# Crystals of space group P6_3/mmc compared by density and density of states at the Fermi level

The density and density of states at the Fermi level of 7 crystals of space group P6_3/mmc were calculated with the unnamed code at the r2SCAN level and are collected in the table.

| crystal | density (g/cm³) | DOS at the Fermi level (states/eV per atom) |
|---|---|---|
| NiSi | 4.780 | 0.419 |
| LiAg3 | 8.266 | 0.303 |
| MoN | 9.142 | 0.338 |
| Cu | 9.219 | 0.291 |
| Ni | 9.240 | 1.339 |
| Mn3Pt | 12.825 | 0.450 |
| Au | 18.631 | 0.276 |

In this table there is no clear relation between density of states at the Fermi level and density. At the top end, Ni reaches a density of states at the Fermi level of 1.339 states/eV per atom, and at the bottom end Au has 0.276 states/eV per atom.